Ionisation energy and band gap in a set of films that contain aluminium

The table below lists the ionisation energy and band gap of 11 films that contain aluminium, as calculated with HSEsol in the unnamed plane-wave code. The crystal structures used in these calculations had previously been relaxed with PBEsol.

| crystal | crystal structure | film | ionisation energy (eV) | band gap (eV) |
|---|---|---|---|---|
| Y3AlN4(11-20) | R-3m | 6.7 Å | 3.48 | 1.860 |
| Sc3AlN4(010) | C2/m | 7.7 Å | 3.96 | 1.605 |
| Al2GaInN4(100) | I-4 | 4.6 Å | 4.86 | 1.578 |
| AlInSbAs(11-20) | P3m1 | 6.5 Å | 5.50 | 1.238 |
| AlInCu2O4(10-10) | P-3m1 | 13.3 Å | 5.64 | 1.612 |
| GaAlP2(11-20) | R3m | 11.6 Å | 6.04 | 1.769 |
| Al4SbAsP2(11-20) | R3m | 4.0 Å | 6.15 | 2.569 |
| GaAlN2(11-20) | R3m | 6.3 Å | 6.57 | 3.231 |
| ScZnAlO4(11-20) | R3m | 8.0 Å | 6.95 | 4.724 |
| YAlO3(11-20) | R-3c | 10.5 Å | 7.64 | 5.660 |
| NbAlO4(010) | Pnc2 | 4.6 Å | 10.01 | 5.538 |

As a rule, those crystals whose ionisation energy is higher also have a band gap that is larger. Not every pair follows the trend. AlInSbAs(11-20), whose ionisation energy is higher than that of Y3AlN4(11-20) (5.50 eV versus 3.48 eV), has a band gap of 1.238 eV, which is smaller than the 1.860 eV found for Y3AlN4(11-20). The ionisation energy ranges from 3.48 eV for Y3AlN4(11-20) to 10.01 eV for NbAlO4(010). A mean ionisation energy of 7.56 eV is found for the 4 entries that contain oxygen, against 5.22 eV for the rest of the table.